We calculated the transverse speed of sound and bulk modulus of 11 crystals of space group R-3 with SevenNet-l3i5 in SevenNet. The table reports the results.

| crystal | transverse speed of sound (km/s) | bulk modulus (GPa) |
|---|---|---|
| ZnIn2GeO6 | 2.97 | 129.8 |
| WSe3O12 | 4.21 | 105.8 |
| Lu6AlGaO12 | 2.87 | 164.3 |
| W3SeO12 | 3.76 | 76.6 |
| LiBiO3 | 1.57 | 63.3 |
| ZnIn2SiO6 | 3.17 | 142.2 |
| GaIn3O6 | 2.97 | 121.9 |
| FeCo12Ir | 2.82 | 139.6 |
| ScAlIn2O6 | 3.77 | 146.8 |
| Lu3AlO6 | 2.96 | 165.3 |
| ZnIn2SnO6 | 2.80 | 122.3 |

Among these crystals, WSe3O12 reaches the highest transverse speed of sound. The crystal with the lowest transverse speed of sound is LiBiO3. The transverse speed of sound and the bulk modulus show no clear relation in this table. GaIn3O6 and Lu3AlO6 have nearly the same transverse speed of sound, 2.97 km/s and 2.96 km/s. Their bulk moduli differ clearly, at 121.9 GPa and 165.3 GPa. A calculation of this kind does not prove that a crystal can be made. Some of the crystals here exist only on paper.